**Table of band gaps for crystals that contain phosphorus**

Calculations with PBE0@PBE in GPAW 26.7.0 give the band gaps of the 14 crystals that contain phosphorus shown in the table. The geometries used here come from an earlier relaxation with rev-vdW-DF2. The mean atomic mass column is derived from the formula of each crystal, not calculated.

```
crystal         mean atomic mass (u)  band gap (eV)
B8PN7 (Fmm2)                      13          3.611
AlB5P2N4 (Cm)                     17          2.117
B2PN (P-6m2)                      17          1.257
BP (P-6m2)                        21          1.623
AlPN2 (C2/m)                      21          2.920
Al2PCl (P-6m2)                    30          2.062
WSiP2O8 (Pm)                      33          2.969
SnPS3 (R-3)                       49          2.728
Ga2PCl (R3m)                      51          2.957
Ga2PCl (P-6m2)                    51          2.088
Ga2PBr (R3m)                      63          2.528
Ga2PI (R3m)                       74          1.493
CdPSe3 (R-3)                      76          2.708
HgPI2N (Amm2)                    100          2.632
```

Within this set, the band gap does not follow the mean atomic mass in any clear way.